**Crystals of space group Pmm2 that contain ruthenium and their calculated bulk modulus, maximum zone-centre phonon frequency without LO shift and minimum optical phonon frequency**

Each row is one of 9 crystals of space group Pmm2 that contain ruthenium, and the columns give the bulk modulus, maximum zone-centre phonon frequency without LO shift and minimum optical phonon frequency. The numbers are calculated, using MACE-MPA-0 as implemented in MACE.

```
crystal,bulk modulus (GPa),"max. phonon at Γ, no LO shift (cm⁻¹)",min. optical phonon at Γ (cm⁻¹)
CoNiRu,227.2,228.8,94.7
TaAlCo5Ru,198.5,312.4,89.0
Co2PdRuSi8,161.4,364.5,69.8
NiCu2Ru,165.9,221.4,101.9
TiCo2RuSi8,153.3,443.2,81.9
TaNbCo5Ru,240.6,229.8,104.8
CuRu3,270.7,216.2,101.7
Nb2RuWC4,314.9,540.0,72.2
Co6NiRu,211.4,268.1,106.2
```

In general, a higher maximum zone-centre phonon frequency without LO shift comes with a lower minimum optical phonon frequency in this table, with some exceptions. Co6NiRu and CuRu3 go against the trend. Co6NiRu has the higher maximum zone-centre phonon frequency without LO shift of the two (268.1 cm⁻¹ versus 216.2 cm⁻¹), but its minimum optical phonon frequency of 106.2 cm⁻¹ is higher than the 101.7 cm⁻¹ we get for CuRu3. Group the crystals into those that contain nickel, 3 of them, and the others. The mean maximum zone-centre phonon frequency without LO shift is 239.4 cm⁻¹ for the first group and 351.0 cm⁻¹ for the second. Of all the crystals here, Nb2RuWC4 has the highest maximum zone-centre phonon frequency without LO shift, at 540.0 cm⁻¹, and CuRu3 has the lowest, at 216.2 cm⁻¹.